The table covers 17 point defects in crystals that contain nickel. For each one it lists the defect formation energy and outward shift of the neighbours, as calculated in UPET with PET-OMAD-S.

| crystal | crystal structure | defect | defect formation energy (eV) | mean outward shift of neighbours (Å) |
|---|---|---|---|---|
| Mg2Ni3P | R-3m | P vacancy, cell of 23 atoms | 3.13 | 0.046 |
| NiCuPd4Sn2 | Pmmm | Sn vacancy, cell of 31 atoms | 2.64 | -0.036 |
| Al4Ni3 | C2/m | Al vacancy (site 1 of 2), cell of 34 atoms | 2.63 | -0.088 |
| NiTe | NiAs type | Te-on-Ni antisite, +0.5% biaxial strain in the (0001) plane, cell of 32 atoms | 2.52 | 0.209 |
| TiCoNiSi6 | P3m1 | Si vacancy (next to 3 Co, 1 Ni and 6 Si), cell of 35 atoms | 2.24 | -0.015 |
| Ni3Cu2AgSn2 | Cmmm | Sn vacancy (site 1 of 2), cell of 31 atoms | 2.00 | -0.106 |
| NiRuSiGe | P2_1 | Ge vacancy, cell of 31 atoms | 1.54 | -0.052 |
| Al6NiRh2Ru3 | Immm | Ru vacancy (14-fold site), cell of 23 atoms | 1.34 | -0.017 |
| ZnNiCu2 | P4/mmm | Cu-on-Zn antisite, −1.6% biaxial strain in the (001) plane, cell of 32 atoms | 0.58 | -0.011 |
| NiPd2PtSi4 | Pm | Pd-on-Pt antisite (site 2 of 2), cell of 32 atoms | 0.25 | -0.005 |
| NiB | Cmcm | B vacancy, cell of 23 atoms | 0.22 | -0.023 |
| InNi2CuSb | P3m1 | In-on-Sb antisite, cell of 30 atoms | 0.17 | 0.017 |
| CoNi2B3 | Amm2 | B vacancy (site 3 of 4), cell of 35 atoms | 0.17 | -0.031 |
| Al5Ni3 | P4/mmm | Ni vacancy (site 3 of 3), cell of 31 atoms | 0.00 | -0.025 |
| Ni2P | P-62m | Ni vacancy (11-fold site), cell of 26 atoms | -0.20 | 0.004 |
| NiPt3Si3Ge | Pm | Si-on-Ge antisite, cell of 32 atoms | -0.49 | -0.056 |
| NiRu | R-3m | Ni-on-Ru antisite, cell of 32 atoms | -0.65 | -0.018 |

Of all the crystals listed, the P vacancy in Mg2Ni3P has the highest defect formation energy (3.13 eV) and the Ni-on-Ru antisite in NiRu the lowest (-0.65 eV). If you look for a link between outward shift of the neighbours and defect formation energy in these data, you will not find a clear one. For the defects, two conventions apply: they are neutral, and their energies are for exchange of atoms with the pure elements.